The following table summarizes calculated lattice parameter b, lattice parameter c, mean nearest-neighbour distance and band gap for 6 crystals of space group Fmm2 that contain oxygen. The calculations employed r2SCAN as implemented in the unnamed code.

| crystal | b (Å) | c (Å) | mean nearest-neighbour distance (Å) | band gap (eV) |
|---|---|---|---|---|
| Ba2CaTi4PbO12 | 11.257 | 11.38 | 2.0202 | 2.7 |
| Ca2Zr2S3O3 | 10.319 | 7.98 | 2.2514 | 1.8 |
| Ca2Hf2S3O3 | 10.214 | 7.92 | 2.2497 | 2.1 |
| Ca2Ti2S3O3 | 9.948 | 7.92 | 2.1162 | 0.9 |
| Ca2Ti2S5O | 9.733 | 9.18 | 2.3251 | 0.2 |
| Ca2Ti2SO5 | 8.565 | 9.20 | 1.9830 | 2.7 |

Of all entries, Ca2Ti2S5O shows the largest mean nearest-neighbour distance, 2.3251 Å, whereas the mean nearest-neighbour distance of Ca2Ti2SO5, 1.9830 Å, is the smallest. With some exceptions, the crystals with a larger band gap show a smaller mean nearest-neighbour distance. This tendency is not without exceptions. Although Ca2Zr2S3O3 has the larger band gap (1.8 eV against 0.9 eV for Ca2Ti2S3O3), its mean nearest-neighbour distance of 2.2514 Å is larger than that of Ca2Ti2S3O3, 2.1162 Å. Calculations of this kind do not establish whether all of these crystals can be synthesised, and some of them exist only as hypothetical structures.